**Films that contain aluminium: work function, mean nearest-neighbour distance and surface energy**

For each of 13 films that contain aluminium, the table gives the work function, mean nearest-neighbour distance and surface energy as calculated with PBE in VASP 6.6.1.

| crystal | crystal structure | film | work function (eV) | mean nearest-neighbour distance (Å) | surface energy (J/m²) |
|---|---|---|---|---|---|
| Zr3Al(111) | Cu3Au type | 5.1 Å | 3.969 | 2.93 | 1.67 |
| MgAl2(100) | Cmcm | 8.3 Å | 4.056 | 2.87 | 0.84 |
| Al3Ag(111) | Cu3Au type | 9.4 Å | 4.079 | 2.86 | 0.57 |
| Al5In(010) | C2/m | 9.1 Å | 3.966 | 2.83 | 0.91 |
| VAlBi(0001) | P3_112 | 7.2 Å | 4.062 | 2.72 | 0.71 |
| Al3Co(110) | P4/mmm | 3.9 Å | 4.451 | 2.53 | 1.62 |
| Al2NiAg(11-20) | R3m | 7.1 Å | 4.131 | 2.53 | 1.10 |
| Al2CoNi(110) | P4/mmm | 4.1 Å | 4.751 | 2.47 | 1.88 |
| AlNiCu(100) | Imm2 | 6.9 Å | 4.325 | 2.47 | 1.84 |
| TiAlPdAs(100) | Pmn2_1 | 5.4 Å | 4.388 | 2.46 | 1.17 |
| Al2CoPt2(010) | Imm2 | 5.6 Å | 4.700 | 2.46 | 1.72 |
| TiAl3Ni2(10-10) | P-3m1 | 7.2 Å | 4.213 | 2.46 | 1.32 |
| AlB2P3(11-20) | P3m1 | 5.1 Å | 5.305 | 2.01 | 1.02 |

At 5.305 eV, the work function of AlB2P3(11-20) is the largest in the table. The work function of Al5In(010), at 3.966 eV, is the smallest. On the whole, a larger mean nearest-neighbour distance goes with a smaller work function. The tendency does not hold for Al3Co(110) and TiAl3Ni2(10-10). Here the crystal with the larger mean nearest-neighbour distance, Al3Co(110) (2.53 Å against 2.46 Å), has the larger work function (4.451 eV against 4.213 eV). Al2CoNi(110) and TiAlPdAs(100) likewise break the trend. The mean nearest-neighbour distance of Al2CoNi(110) is larger, at 2.47 Å compared with 2.46 Å, whereas its work function is larger: 4.751 eV against 4.388 eV for TiAlPdAs(100). Taking the 3 crystals that contain cobalt separately gives a mean work function of 4.634 eV, while the remaining crystals average 4.249 eV.